## Crystals that contain iron: net spin moment per atom, formation energy and magnetocrystalline anisotropy energy

This table gives calculated values of the net spin moment per atom, formation energy and magnetocrystalline anisotropy energy for 17 crystals that contain iron. The calculations used PBEsol as implemented in GPAW.

| crystal | structure | net moment per atom (μB) | formation energy (eV/atom) | magnetic anisotropy, positive for an easy axis (meV/atom) |
|---|---|---|---|---|
| Mn2Fe3Co | P-3m1 | 1.73 | 0.10 | 0.0221 |
| FeNiSb | P-62m | 0.70 | 0.09 | -0.1574 |
| MnFe | CsCl type | 1.52 | 0.09 | 0.0001 |
| Fe6SiPb | R-3m | 1.37 | 0.04 | 0.0232 |
| Fe3Sn | P6_3/mmc | 1.64 | 0.01 | -0.0799 |
| Fe2CoNi | I4/mmm | 1.77 | 0.00 | 0.0602 |
| Fe2CoNi4Pd | P4/mmm | 1.28 | -0.04 | 0.0246 |
| FeNi2Pd | P4/mmm | 1.16 | -0.05 | 0.0205 |
| InFe6Si | R-3m | 1.39 | -0.07 | 0.0104 |
| Fe6SiGeSn | P-6 | 1.38 | -0.11 | -0.0384 |
| Fe6SiSn | R-3m | 1.31 | -0.14 | 0.0284 |
| FeNiAs | P-62m | 0.46 | -0.17 | -0.0515 |
| AlFe3 | Fm-3m | 1.46 | -0.19 | 0.0000 |
| Fe6SiGe2 | P-62m | 1.34 | -0.22 | -0.0270 |
| Al2Fe4Co | R-3m | 1.07 | -0.26 | 0.0902 |
| FeSi | P6/mmm | 0.55 | -0.39 | 0.0579 |
| Ti2MnAl2FePt2 | P-4m2 | 0.12 | -0.72 | -0.0445 |

There is no obvious connection here between the net spin moment per atom and the magnetocrystalline anisotropy energy. The magnetocrystalline anisotropy energy ranges from -0.1574 meV/atom for FeNiSb to 0.0902 meV/atom for Al2Fe4Co.